## Calculated formation energy and mean nearest-neighbour distance of crystals that contain tellurium

For 9 crystals that contain tellurium, the formation energy and mean nearest-neighbour distance given below were calculated with PBEsol using VASP. Do not count the mean atomic mass among the results. You can work it out from the formula.

| crystal | structure | formation energy (eV/atom) | mean atomic mass (u) | mean nearest-neighbour distance (Å) |
|---|---|---|---|---|
| Mg2ZnCdTeSO2 | Pm | -1.264 | 52 | 2.1472 |
| Cd4TeSe2S | P3m1 | -0.504 | 96 | 2.6181 |
| Pd2Sb2TeSe | P2_1 | -0.411 | 110 | 2.6527 |
| Pd3TeSe5 | P31m | -0.341 | 94 | 2.5342 |
| AlNi2AgTe4 | I-42m | -0.111 | 95 | 2.5073 |
| Te2Se7 | P1 | -0.008 | 90 | 2.5107 |
| CuTe | rock salt | 0.008 | 96 | 2.6974 |
| BiTe | P6_3/mmc | 0.129 | 168 | 3.1056 |
| GeTe | zinc blende | 0.251 | 100 | 2.8704 |

Start with the extremes. BiTe has the largest mean nearest-neighbour distance in the table, at 3.1056 Å. Mg2ZnCdTeSO2 has the smallest, at 2.1472 Å. A rough rule holds in this set. A higher mean atomic mass tends to come with a larger mean nearest-neighbour distance. Treat it as a tendency only. Here is a case that breaks the rule. Pd2Sb2TeSe has a mean atomic mass of 110 u, CuTe one of 96 u. So the mean atomic mass is higher for Pd2Sb2TeSe. Its mean nearest-neighbour distance is 2.6527 Å, though, and that is smaller than 2.6974 Å for CuTe.